### Computed maximum zone-centre phonon frequency without LO shift and density of states near the Fermi level of selected crystals that contain tantalum

The table below lists the maximum zone-centre phonon frequency without LO shift and density of states near the Fermi level of 9 crystals that contain tantalum, calculated with r2SCAN in the unnamed plane-wave code.

| crystal | max. phonon at Γ, no LO shift (cm⁻¹) | DOS within 0.2 eV of the Fermi level (states/eV per atom) |
|---|---|---|
| Ba2TiTaO6 (Fm-3m) | 733 | 0.234 |
| TaGeC2 (P6_3mc) | 641 | 0.285 |
| HfTa3C4 (P4/mmm) | 636 | 0.295 |
| Ta3VC4 (Cmmm) | 746 | 0.358 |
| TaNbC2 (P-3m1) | 619 | 0.396 |
| Ti2TaAl5 (P4/mmm) | 342 | 0.469 |
| TaWMoC2 (R3m) | 646 | 0.481 |
| TaVGe (P3m1) | 296 | 0.557 |
| TaGe (rock salt) | 237 | 0.579 |

In general, the density of states near the Fermi level tends to be lower where the maximum zone-centre phonon frequency without LO shift is higher, though not in every case. Not every pair follows the pattern. For Ta3VC4 and TaGeC2, the maximum zone-centre phonon frequencies without LO shift are 746 cm⁻¹ and 641 cm⁻¹, so Ta3VC4 has the higher maximum zone-centre phonon frequency without LO shift, yet the densities of states near the Fermi level are 0.358 states/eV per atom and 0.285 states/eV per atom, and the density of states near the Fermi level of Ta3VC4 is the higher one. A further case of this kind is TaWMoC2 compared with HfTa3C4. Although TaWMoC2 has the higher maximum zone-centre phonon frequency without LO shift of the two, at 646 cm⁻¹ against 636 cm⁻¹, its density of states near the Fermi level is higher, at 0.481 states/eV per atom against 0.295 states/eV per atom. Of all entries, TaGe has the lowest maximum zone-centre phonon frequency without LO shift at 237 cm⁻¹, and Ta3VC4 the highest at 746 cm⁻¹.